Density and shear modulus of crystals of space group Pm that contain silicon

Calculated values of the density and shear modulus are reported for 8 crystals of space group Pm that contain silicon. All calculations were performed with SevenNet 0.13.0 at the SevenNet-l3i5 level.

```
crystal       density (g/cm³)  shear modulus (GPa)
ZrVW2Si4                  8.8                 57.4
HfVNiPt5Si8              10.2                 38.6
VNi2Pd3Si2Ge              8.4                 43.5
Co2NiPd3Si3               8.3                 51.7
TiCo2IrSi4                7.6                 47.2
PtIr3SiGe3               13.3                 37.6
Ti4Ni4SiGe3               6.7                 57.6
NiPd2IrSi4                8.4                 41.5
```

- The highest shear modulus is found for Ti4Ni4SiGe3 (57.6 GPa), the lowest for PtIr3SiGe3 (37.6 GPa).
- A broad inverse correlation between shear modulus and density is observed, with a higher shear modulus mostly going together with a lower density.
- This tendency is not followed by ZrVW2Si4 and TiCo2IrSi4. Although the shear modulus of ZrVW2Si4 is higher (57.4 GPa against 47.2 GPa), its density of 8.8 g/cm³ is higher than the 7.6 g/cm³ of TiCo2IrSi4.